Calculated maximum zone-centre phonon frequencies without LO shift of crystals of space group Pm

Using SevenNet 0.13.0 with SevenNet-l3i5, the maximum zone-centre phonon frequencies without LO shift were calculated for 6 crystals of space group Pm, and the results are collected below. Unlike the other columns, the mean atomic mass is determined by the formula alone.

| crystal | max. phonon at Γ, no LO shift (cm⁻¹) | mean atomic mass (u) |
|---|---|---|
| TiNb3Ru5W | 213.2 | 102 |
| Cu4AgPt | 235.3 | 93 |
| NbSi2Ge4Pb | 354.2 | 81 |
| Ru4Si3Ge | 396.4 | 70 |
| Ga3InAs2N2 | 400.3 | 63 |
| Si3GeSn2N8 | 954.9 | 36 |

- Of all entries, the maximum zone-centre phonon frequency without LO shift is highest for Si3GeSn2N8, at 954.9 cm⁻¹, and lowest for TiNb3Ru5W, at 213.2 cm⁻¹.
- Sorted by mean atomic mass, the crystals fall in exactly the reverse of their order by maximum zone-centre phonon frequency without LO shift.
- Separating the table into the 3 crystals that contain germanium and the rest gives mean values of maximum zone-centre phonon frequency without LO shift of 568.5 cm⁻¹ and 282.9 cm⁻¹, respectively.